### Calculated work function and density of states near the Fermi level of films with (100) faces that contain antimony

The values in this table come from PBE calculations in GPAW 26.7.0 and cover the work function and density of states near the Fermi level of 19 films with (100) faces that contain antimony.

```
crystal	crystal structure	film	work function (eV)	DOS within 0.2 eV of the Fermi level (states/eV per atom)
SrCu2Sb2(100)	P4/nmm	11.5 Å	3.904	0.3
Ni2Sb3As(100)	–	10 Å, As at the surface	4.715	0.3
NiSb2(100)	–	10 Å, Sb at the surface	4.403	0.3
LaCuSbO(100)	P4/nmm	8.2 Å	2.899	0.4
Cu2Sb(100)	–	8 Å, Cu at the surface	4.665	0.4
SnPb2Sb3(100)	–	9 Å, Pb at the surface	4.092	0.4
In5Bi3Sb2(100)	–	12 Å, Sb at the surface	4.256	0.4
GaSb(100)	I-4m2	13.9 Å	4.199	0.4
InNi2Sb(100)	Pmn2_1	7.6 Å	4.366	0.5
Ge2SnSb3(100)	–	9 Å, Ge at the surface	4.390	0.5
BaCuSbF(100)	P4/nmm	9.0 Å	3.779	0.5
SnSb(100)	P4/mmm	15.5 Å	4.030	0.5
Al2SnSb3(100)	–	9 Å, Al at the surface	4.428	0.6
In3BiSb2(100)	–	7 Å, Sb at the surface	4.104	0.6
W3SbP2(100)	–	9 Å, Sb at the surface	4.723	0.6
Ni2PbSb3(100)	–	10 Å, Pb at the surface	4.030	0.6
Ba4BiSb(100)	I4mm	10.7 Å	2.171	0.7
Ba2Sb(100)	I4/mmm	7.9 Å	2.594	0.8
FeRh2Sb(100)	I4/mmm	4.0 Å	4.508	1.2
```

Ba4BiSb(100) marks the lower end of the work function values with 2.171 eV, and W3SbP2(100) the upper end with 4.723 eV. Across these crystals, knowing the density of states near the Fermi level tells little about the work function. Averaged over the 3 crystals that contain barium, the work function is 2.848 eV, compared with 4.232 eV for the rest.